# Volume per atom and band gap computed for crystals that contain oxygen

For 16 crystals that contain oxygen, the volume per atom and band gap were calculated with PBE+D3(BJ) in SIESTA and are given in the table. Unlike the other values, the mean atomic mass is obtained from the formula alone.

```json
[
  {"crystal": "LiBO2", "structure": "I-42d", "volume per atom (Å³)": 7.184, "band gap (eV)": 7.4, "mean atomic mass (u)": 12.4},
  {"crystal": "NaNO3", "structure": "R-3c", "volume per atom (Å³)": 12.511, "band gap (eV)": 2.8, "mean atomic mass (u)": 17.0},
  {"crystal": "Na2CO3", "structure": "P6_3/mmc", "volume per atom (Å³)": 12.197, "band gap (eV)": 3.4, "mean atomic mass (u)": 17.7},
  {"crystal": "Li6IClO2", "structure": "P4/mmm", "volume per atom (Å³)": 12.529, "band gap (eV)": 4.4, "mean atomic mass (u)": 23.6},
  {"crystal": "K2BaSnO4", "structure": "C2/m", "volume per atom (Å³)": 17.410, "band gap (eV)": 1.6, "mean atomic mass (u)": 49.8},
  {"crystal": "BaBiBrO2", "structure": "I4mm", "volume per atom (Å³)": 22.885, "band gap (eV)": 1.5, "mean atomic mass (u)": 91.6},
  {"crystal": "Cs4Ag3AuO4", "structure": "Fmm2", "volume per atom (Å³)": 26.992, "band gap (eV)": 1.5, "mean atomic mass (u)": 93.0},
  {"crystal": "GeO2", "structure": "P3_221", "volume per atom (Å³)": 13.389, "band gap (eV)": 2.9, "mean atomic mass (u)": 34.9},
  {"crystal": "MgZnCd2O4", "structure": "Amm2", "volume per atom (Å³)": 14.924, "band gap (eV)": 0.7, "mean atomic mass (u)": 47.3},
  {"crystal": "LaAsO4", "structure": "I4_1/amd", "volume per atom (Å³)": 15.317, "band gap (eV)": 3.5, "mean atomic mass (u)": 46.3},
  {"crystal": "CaGeO3", "structure": "R-3c", "volume per atom (Å³)": 14.560, "band gap (eV)": 2.8, "mean atomic mass (u)": 32.1},
  {"crystal": "MgZnGe2O6", "structure": "R3", "volume per atom (Å³)": 10.177, "band gap (eV)": 2.6, "mean atomic mass (u)": 33.1},
  {"crystal": "ZnCdSiGeO6", "structure": "R3", "volume per atom (Å³)": 10.413, "band gap (eV)": 2.3, "mean atomic mass (u)": 37.4},
  {"crystal": "Ba2AgIO6", "structure": "Fm-3m", "volume per atom (Å³)": 15.481, "band gap (eV)": 0.0, "mean atomic mass (u)": 60.5},
  {"crystal": "SiO2", "structure": "Fd-3m", "volume per atom (Å³)": 17.609, "band gap (eV)": 6.2, "mean atomic mass (u)": 20.0},
  {"crystal": "CsAuO", "structure": "I4/mmm", "volume per atom (Å³)": 26.791, "band gap (eV)": 1.4, "mean atomic mass (u)": 115.3}
]
```

A volume per atom of 26.992 Å³ is calculated for Cs4Ag3AuO4, the largest value in the table. The smallest, 7.184 Å³, belongs to LiBO2. The volume per atom mostly increases along with the mean atomic mass. An exception is ZnCdSiGeO6: its mean atomic mass is higher than that of SiO2 (37.4 u against 20.0 u), yet its volume per atom is smaller (10.413 Å³ against 17.609 Å³). MgZnGe2O6 and NaNO3 also run counter to the tendency, since for MgZnGe2O6 a higher mean atomic mass (33.1 u vs. 17.0 u for NaNO3) is accompanied by a smaller volume per atom (10.177 Å³ vs. 12.511 Å³ for NaNO3).